The table lists c-axis Drude plasma energy, Poisson's ratio, basal-plane product of resistivity and mean free path and elastic constant C33 for 8 crystals of space group I-4m2. All values were calculated with r2SCAN in the unnamed plane-wave code.

| crystal | c-axis Drude plasma energy (eV) | Poisson's ratio | basal-plane product of resistivity and mean free path (×10⁻¹⁶ Ω m²) | C33 (GPa) |
|---|---|---|---|---|
| Cu2AgPt | 6.7 | 0.4090 | 9.466 | 208 |
| Ta2Mo2CN | 4.6 | 0.2686 | 12.535 | 450 |
| AlCuPt2 | 7.5 | 0.4060 | 15.057 | 280 |
| HfPtRuSi2 | 6.1 | 0.3015 | 16.759 | 383 |
| HfNiRuSi2 | 5.8 | 0.2880 | 16.243 | 357 |
| TiWC | 3.0 | 0.2955 | 17.458 | 301 |
| HfPdRuSi2 | 6.1 | 0.3028 | 16.471 | 353 |
| TiPtRuSi2 | 5.4 | 0.3349 | 15.777 | 355 |

Of all entries, Ta2Mo2CN shows the highest elastic constant C33 (450 GPa) and Cu2AgPt the lowest (208 GPa). Elastic constant C33 and Poisson's ratio tend to move in opposite directions. A higher elastic constant C33 usually comes with a lower Poisson's ratio.

TiPtRuSi2 and TiWC go against this. TiPtRuSi2 has the higher elastic constant C33 (355 GPa against 301 GPa), yet its Poisson's ratio is higher: 0.3349 against 0.2955. Only one element changes in the series HfNiRuSi2 357 GPa, HfPdRuSi2 353 GPa, HfPtRuSi2 383 GPa. The elastic constant C33 does not move in one direction down the group.

Whether every one of these crystals can be made is not shown by such calculations. Some are known only on paper.